Computed mean nearest-neighbour distance, elastic constant C11, band gap and formation energy, crystals that contain gallium

The table below lists the mean nearest-neighbour distance, elastic constant C11, band gap and formation energy of 11 crystals that contain gallium, which I calculated with PBE in the unnamed code.

| crystal | structure | mean nearest-neighbour distance (Å) | C11 (GPa) | band gap (eV) | formation energy (eV/atom) |
|---|---|---|---|---|---|
| GaInCdSe4 | I-4 | 2.52 | 41.36 | 1.12 | -0.605 |
| AlGa2In2Sb5 | R3m | 2.74 | 74.93 | 0.00 | -0.124 |
| GaIn2Sb2As | P3m1 | 2.69 | 75.99 | 0.00 | -0.150 |
| Ba6GaN5 | P6_3/mcm | 2.48 | 80.85 | 0.00 | -0.435 |
| BaCaGa4P4 | P-3m1 | 2.59 | 117.56 | 0.00 | -0.663 |
| GaInS3 | R-3 | 2.47 | 122.82 | 0.25 | -0.510 |
| Al2Ga2AsP3 | R3m | 2.40 | 146.62 | 1.25 | -0.501 |
| Y2GaN3 | P3m1 | 2.12 | 163.81 | 0.57 | -1.024 |
| Ga2MoO6 | P4_2/mnm | 1.94 | 240.74 | 0.62 | -1.780 |
| ScAlGa2O6 | R3 | 1.94 | 346.39 | 3.73 | -2.490 |
| ScGa3C3 | P6_3/mmc | 2.10 | 360.79 | 0.40 | 0.064 |

The elastic constant C11 ranges from 41.36 GPa for GaInCdSe4 to 360.79 GPa for ScGa3C3. On the whole, the elastic constant C11 is lower where the mean nearest-neighbour distance is larger. I note GaIn2Sb2As against GaInCdSe4 as an exception: the mean nearest-neighbour distance is 2.69 Å vs. 2.52 Å, so the mean nearest-neighbour distance of GaIn2Sb2As is larger, while its elastic constant C11, 75.99 GPa, is higher than the 41.36 GPa I get for GaInCdSe4. For Y2GaN3 I get a mean nearest-neighbour distance of 2.12 Å and for ScGa3C3 one of 2.10 Å, so nearly the same. Their elastic constants C11, 163.81 GPa and 360.79 GPa, are clearly apart. I expect the band gaps here to be on the small side, as PBE usually gives smaller gaps than measurements do.